This file covers 16 crystals of space group R-3m. Their density and volume per atom are results of calculations with PBEsol+D3(BJ) in VASP 6.6.1, not measured values. Unlike the other columns, the mean atomic mass is obtained from the formula alone.

| crystal | density (g/cm³) | mean atomic mass (u) | volume per atom (Å³) |
|---|---|---|---|
| Bi | 10.7 | 209 | 32.5 |
| BiTe | 9.3 | 168 | 30.1 |
| Te | 7.1 | 128 | 29.6 |
| CoO | 6.5 | 37 | 9.6 |
| PtTe | 12.6 | 161 | 21.3 |
| C | 2.3 | 12 | 8.6 |
| CdSnTe2 | 7.3 | 122 | 27.8 |
| VWC2 | 11.5 | 65 | 9.3 |
| PdPt | 17.5 | 151 | 14.3 |
| Sb | 7.1 | 122 | 28.3 |
| LiPb | 8.8 | 107 | 20.2 |
| NaHF2 | 2.2 | 15 | 11.6 |
| GeCN2 | 3.4 | 28 | 13.7 |
| Bi2Se3 | 8.2 | 131 | 26.6 |
| Ti2HC | 4.8 | 27 | 9.4 |
| As | 6.2 | 75 | 19.9 |

In general, a higher density is accompanied by a higher mean atomic mass, with some exceptions. One case that departs from this is VWC2, whose density of 11.5 g/cm³ exceeds the 7.1 g/cm³ of Te, while its mean atomic mass of 65 u is lower than the 128 u of Te. That Te is less dense than VWC2 while having heavier atoms is explained by the space they occupy. Each atom of Te takes up 29.6 Å³, against 9.3 Å³ in VWC2.